The table lists the volume per atom and density of 15 crystals that contain arsenic, calculated with PET-OMAD-S in UPET.

| crystal | structure | volume per atom (Å³) | density (g/cm³) |
|---|---|---|---|
| Ba2Mg4Bi3As | Cm | 31.6 | 5.64 |
| Ca2Li2SbAs | P4mm | 28.8 | 2.80 |
| SrIn2As2 | P6_3/mmc | 27.9 | 5.57 |
| CdGeAsP | R3m | 24.2 | 4.99 |
| MgGa2SiAs4 | Ama2 | 23.2 | 4.40 |
| AlGa2As3 | Cm | 22.8 | 4.75 |
| Zn4SiGe3As8 | C2 | 22.3 | 5.15 |
| Al3GaAs2P2 | R3m | 21.6 | 3.49 |
| ZnGeAsP | I2_12_12_1 | 21.0 | 4.82 |
| In3AsN2 | P3m1 | 19.1 | 6.47 |
| HgSiAsN | P3m1 | 18.4 | 7.15 |
| In4AsN3 | Pmm2 | 18.0 | 6.64 |
| NbAs | rock salt | 17.9 | 7.80 |
| TaNb3As2P2 | Cm | 16.4 | 8.52 |
| ScNi6AsP3 | P-6m2 | 12.1 | 7.07 |

As a tendency, the density is lower for the crystals with a larger volume per atom. Ba2Mg4Bi3As does not follow this tendency: its volume per atom is larger than that of Al3GaAs2P2 (31.6 Å³ compared with 21.6 Å³), yet its density is higher (5.64 g/cm³ compared with 3.49 g/cm³). Despite a larger volume per atom, Ba2Mg4Bi3As is denser than Al3GaAs2P2. The reason is the heavier average atom in Ba2Mg4Bi3As: 107.4 u, against 45.3 u. Of the crystals listed, Ba2Mg4Bi3As has the largest volume per atom (31.6 Å³) and ScNi6AsP3 the smallest (12.1 Å³).